Volume per atom and density of crystals that contain aluminium

Listed below are 13 crystals that contain aluminium together with their volume per atom and density, as obtained from calculations with RPBE+D4 in VASP. The mean atomic mass is obtained from the formula of each compound and is therefore not an outcome of the calculations.

```
crystal	structure	volume per atom (Å³)	mean atomic mass (u)	density (g/cm³)
AlN	rock salt	8.1	20.5	4.22
AlN	wurtzite	10.2	20.5	3.33
AlNi3	Cu3Au type	10.9	50.8	7.73
ScAl3	Cu3Au type	16.6	31.5	3.15
TiAl	CsCl type	15.8	37.4	3.93
Al2O3	R-3	8.9	20.4	3.81
AlSn	WC type	24.0	72.8	5.04
LiAlH4	P4/mmm	10.2	6.3	1.03
AlN	zinc blende	10.3	20.5	3.32
AlRu	CsCl type	13.1	64.0	8.11
AlFe	CsCl type	11.4	41.4	6.01
TiAl3	I4/mmm	15.4	32.2	3.48
AlNi	CsCl type	11.6	42.8	6.14
```

Crystals with a higher mean atomic mass tend to have a higher density as well, although the relation is not strict. A counterexample is provided by ScAl3 and Al2O3. The former has the higher mean atomic mass, 31.5 u as opposed to 20.4 u, but the lower density, 3.15 g/cm³ as opposed to 3.81 g/cm³. Although the atoms of ScAl3 are heavier than those of Al2O3, ScAl3 has the lower density. This follows entirely from the volume per atom, which is 16.6 Å³ for ScAl3 and 8.9 Å³ for Al2O3. The comparison between TiAl3 and AlN (rock salt) yields an additional exception, since TiAl3 combines the higher mean atomic mass (32.2 u versus 20.5 u) with a density that is lower than that of AlN (rock salt) (3.48 g/cm³ versus 4.22 g/cm³). TiAl3 has the heavier atoms, yet it is less dense than AlN (rock salt). Its atoms take up more room (15.4 Å³ against 8.1 Å³ per atom), and that accounts for the difference in density. Of all crystals listed, AlRu shows the highest density (8.11 g/cm³). At the other end of the range stands LiAlH4, with 1.03 g/cm³.